## Values of substitution energy and gap between filled and empty levels for a set of selenium-doped crystals that contain germanium

We look at 7 selenium-doped crystals that contain germanium in this table. The columns hold the substitution energy and gap between filled and empty levels. Every value was calculated with the unnamed code using r2SCAN.

```
crystal      crystal structure                      defect  substitution energy (eV)  gap between filled and empty levels (eV)
Ge                    P4_32_12  Se-doped, cell of 48 atoms                      1.02                                       0.0
GeN2                      Pa-3  Se-doped, cell of 24 atoms                      6.33                                       0.0
SiGe5N8                     Pm  Se-doped, cell of 28 atoms                      3.79                                       0.0
MgGeAs2                  I-42d  Se-doped, cell of 32 atoms                      1.99                                       0.6
Ag2GeS3                 Cmc2_1  Se-doped, cell of 48 atoms                      0.21                                       0.9
Ag2HgGeTe3S                 Cm  Se-doped, cell of 32 atoms                      0.08                                       0.2
Ge3N4                   P6_3/m  Se-doped, cell of 42 atoms                      5.65                                       1.6
```

Now compare substitution energy and gap between filled and empty levels. In this table there is no clear relation between them.

Each defect is neutral. The energy counts atoms as taken from or given to the pure elements.